Calculations with PBEsol in GPAW yield the densities of 12 crystals of space group I4/mmm, which the table collects. Only the mean atomic mass comes from the formula. It is not an outcome of the calculations.

```
crystal	mean atomic mass (u)	density (g/cm³)
SrCo2As2	71.1	6.723
SrAl4	39.1	2.971
YNi2B2C	40.0	6.289
HfTi2N3	52.7	8.593
MnP4	35.8	4.146
Be3Ni	21.4	4.248
Sr2ZrO4	47.2	5.156
CeAg2Si2	82.4	7.431
Cu2Ir	106.4	14.174
BaGe2P2	68.9	4.957
ZrGa2Fe2	68.5	7.628
Y2ScAlN4	38.2	5.136
```

As a tendency, the density is higher in those crystals whose mean atomic mass is higher. Compare SrCo2As2 and HfTi2N3: the first has the higher mean atomic mass, 71.1 u against 52.7 u, but its density is lower, 6.723 g/cm³ against 8.593 g/cm³. The volume per atom of SrCo2As2 is 17.55 Å³, while that of HfTi2N3 is 10.19 Å³. This difference outweighs the heavier atoms of SrCo2As2 and makes it the less dense crystal. Of the crystals in the table, Cu2Ir has the highest density, 14.174 g/cm³, and SrAl4 the lowest density, 2.971 g/cm³.